**Table of computed minimum direct gap and mean nearest-neighbour distance for crystals of space group Cm that contain selenium**

We compute the minimum direct gap and mean nearest-neighbour distance of 17 crystals of space group Cm that contain selenium with rev-vdW-DF2, using VASP 6.6.1, and collect the results in the table below. Unlike the other columns, the mean atomic mass is not a calculated result. It follows from the formula alone.

| crystal | minimum direct gap (eV) | mean atomic mass (u) | mean nearest-neighbour distance (Å) |
|---|---|---|---|
| GeBiSbSe4 | 0.350 | 103 | 2.787 |
| W2SeS3 | 1.527 | 90 | 2.435 |
| Ti2Sn3Se5S5 | 0.531 | 67 | 2.541 |
| MoTeSe | 0.887 | 101 | 2.606 |
| ScSb3Te2Se4 | 0.794 | 98 | 2.829 |
| GeSn2Se3S3 | 0.519 | 71 | 2.575 |
| Al2SeS | 2.312 | 41 | 2.378 |
| WMoTe2Se2 | 0.969 | 115 | 2.605 |
| Ga4TeSeS2 | 0.788 | 69 | 2.449 |
| GeSb2Te3Se | 0.206 | 111 | 2.904 |
| W4Te7Se | 0.922 | 142 | 2.690 |
| In5BiSe9 | 0.925 | 100 | 2.722 |
| Mo4Se7S | 1.267 | 81 | 2.494 |
| Ga2InTeSe2 | 0.253 | 90 | 2.558 |
| Pb4TeSe2S | 0.889 | 143 | 2.851 |
| Ga2InSe3 | 0.354 | 82 | 2.525 |
| WMo2Se6 | 1.420 | 94 | 2.540 |

The mean nearest-neighbour distance ranges from 2.378 Å for Al2SeS to 2.904 Å for GeSb2Te3Se. A higher mean atomic mass mostly goes with a larger mean nearest-neighbour distance in this set. W2SeS3 and Ti2Sn3Se5S5 illustrate a departure: the mean atomic mass is 90 u for W2SeS3 and 67 u for Ti2Sn3Se5S5, but the mean nearest-neighbour distance of W2SeS3 (2.435 Å) is smaller than that of Ti2Sn3Se5S5 (2.541 Å). Another exception involves ScSb3Te2Se4 and WMoTe2Se2. Here WMoTe2Se2 shows the higher mean atomic mass, 115 u against 98 u, and nevertheless a smaller mean nearest-neighbour distance, 2.605 Å against 2.829 Å for ScSb3Te2Se4.